Calculations with r2SCAN in VASP give the volume per atom and formation energy of the 8 crystals of space group C2/m shown in the table. The mean atomic mass is not a result of the calculations. It follows directly from the chemical formula.

```
crystal    mean atomic mass (u)  volume per atom (Å³)  formation energy (eV/atom)
Mg4Ni3                    39.04                  15.9                      −0.011
TaW2Mo2                  148.11                  16.2                      −0.075
Zn4Te2SeS                 78.47                  20.5                      −0.366
ZrTiSi4                   41.91                  15.5                      −0.575
ZrHf2C3                   80.71                  12.7                      −1.142
Y2Sc2AlN5                 36.47                  12.2                      −1.830
HfNb3O8                   48.77                  12.0                      −3.016
La2YAlO6                  48.97                  13.0                      −3.684
```

The largest volume per atom in the table belongs to Zn4Te2SeS, with 20.5 Å³. The smallest belongs to HfNb3O8, with 12.0 Å³. The volume per atom and the formation energy tend to rise together: where the volume per atom is larger, the formation energy is usually higher too. An exception: Zn4Te2SeS has a larger volume per atom than Mg4Ni3 (20.5 Å³ and 15.9 Å³), but the formation energy of Zn4Te2SeS, −0.366 eV/atom, is lower than that of Mg4Ni3, −0.011 eV/atom.